This table gives density and minimum direct gap for 9 crystals of space group P3m1, all values calculated with vdW-DF-C09 in SIESTA 5.4.2.

| crystal | density (g/cm³) | minimum direct gap (eV) |
|---|---|---|
| Hf3SnSe5S3 | 6.6 | 0.967 |
| Zn5CdO6 | 5.9 | 0.241 |
| SrGaGeH | 5.1 | 0.345 |
| GaInN2 | 6.4 | 0.235 |
| InBN2 | 6.0 | 0.715 |
| Al4Te2SeS | 3.6 | 1.130 |
| GaBP2 | 3.7 | 0.987 |
| CaZnCdS3 | 3.5 | 1.639 |
| MgZn5O6 | 5.2 | 1.159 |

The largest minimum direct gap, 1.639 eV, belongs to CaZnCdS3, the smallest, 0.235 eV, to GaInN2. The minimum direct gap broadly runs against the density: crystals whose density is higher mostly have a smaller minimum direct gap. Although the density of Hf3SnSe5S3 is higher than that of Zn5CdO6 (6.6 g/cm³ against 5.9 g/cm³), its minimum direct gap is larger (0.967 eV against 0.241 eV). Averaged over the 3 crystals that contain sulfur, the minimum direct gap is 1.245 eV, compared with 0.614 eV for the rest.